Using PBEsol in the unnamed plane-wave code, the transverse speed of sound and lattice parameter a were calculated for 11 crystals with the Heusler structure that contain copper, and the results are tabulated below.

```
crystal  transverse speed of sound (km/s)  a (Å)
Al2CoCu                              3.40  5.773
Al2NiCu                              3.34  5.805
AlCuRu2                              3.27  5.902
Ti2CuMo                              3.03  6.150
MgScCu2                              2.81  6.307
ZrAlCu2                              2.74  6.172
TaCuRu2                              2.46  6.067
YInCu2                               2.34  6.538
LuYCu2                               2.21  6.763
ErYCu2                               2.15  6.824
In2CoCu                              1.98  6.259
```

Al2CoCu has the highest transverse speed of sound (3.40 km/s), while In2CoCu has the lowest transverse speed of sound (1.98 km/s). As a tendency, a larger lattice parameter a goes with a lower transverse speed of sound.

For MgScCu2 and TaCuRu2 the order is different: MgScCu2 has the larger lattice parameter a (6.307 Å versus 6.067 Å), while its transverse speed of sound (2.81 km/s) is higher than that of TaCuRu2 (2.46 km/s). The mean transverse speed of sound is 3.19 km/s over the 4 crystals that contain aluminium and 2.43 km/s over the remainder.